**Table of band gap and mean nearest-neighbour distance for sheets that contain hafnium**

VASP was used to calculate band gap and mean nearest-neighbour distance at the r2SCAN level for 17 sheets that contain hafnium, and the table reports the values obtained.

| crystal | band gap (eV) | mean nearest-neighbour distance (Å) |
|---|---|---|
| HfTe3 | 0.0 | 2.92 |
| ZrHf2SnSe8 | 0.0 | 2.68 |
| HfWTe2Se2 | 0.0 | 2.64 |
| HfVTe2Se2 | 0.0 | 2.64 |
| ZrHfSn2Te8 | 0.0 | 2.90 |
| HfMoTe4 | 0.0 | 2.78 |
| Hf2Ta2TeSe3S4 | 0.0 | 2.55 |
| HfSn3Te4S4 | 0.0 | 2.69 |
| HfVSe2S2 | 0.0 | 2.48 |
| HfSnSe4 | 0.0 | 2.68 |
| Zr2Hf2Te3Se4S | 0.3 | 2.69 |
| HfPtSe3S | 0.8 | 2.51 |
| Hf4TeS7 | 1.1 | 2.56 |
| ZrHfS6 | 1.5 | 2.33 |
| ZrHfPtS6 | 1.7 | 2.46 |
| Hf2GeSnO6 | 3.6 | 2.04 |
| ZrHfO4 | 5.0 | 2.09 |

Crystals with a larger band gap mostly have a smaller mean nearest-neighbour distance. The tendency does not hold for Zr2Hf2Te3Se4S compared with Hf2Ta2TeSe3S4. Although the band gap of Zr2Hf2Te3Se4S is larger (0.3 eV against 0.0 eV), its mean nearest-neighbour distance, 2.69 Å, is larger than the 2.55 Å of Hf2Ta2TeSe3S4.

Another exception occurs for Hf4TeS7 relative to HfVSe2S2. Band gap: 1.1 eV for Hf4TeS7, 0.0 eV for HfVSe2S2, so the band gap of Hf4TeS7 is larger. Mean nearest-neighbour distance: 2.56 Å for Hf4TeS7, 2.48 Å for HfVSe2S2, so the mean nearest-neighbour distance of Hf4TeS7 is larger. The largest mean nearest-neighbour distance in the table belongs to HfTe3 (2.92 Å), the smallest to Hf2GeSnO6 (2.04 Å).